Shortest interatomic distances for crystals of space group Cmce

The table below lists the shortest interatomic distances of 7 crystals of space group Cmce, calculated with PBEsol in the unnamed code. Unlike the other columns, the mean atomic mass is taken from the formula rather than from any calculation.

```
crystal,shortest distance (Å),mean atomic mass (u)
Ga,2.484,69.72
Ca2RuO4,1.913,35.03
P,2.235,30.97
CoGe2,2.436,68.06
CoSn3,2.671,103.77
B,1.758,10.81
La2CuO4,1.898,57.91
```

- There is a general tendency for the mean atomic mass to be higher in crystals whose shortest interatomic distance is larger, with some departures.
- One departure from the trend: P has a larger shortest interatomic distance than La2CuO4 (2.235 Å versus 1.898 Å), while its mean atomic mass is lower (30.97 u versus 57.91 u).
- Of the crystals listed, CoSn3 has the largest shortest interatomic distance, at 2.671 Å, while B has the smallest, at 1.758 Å.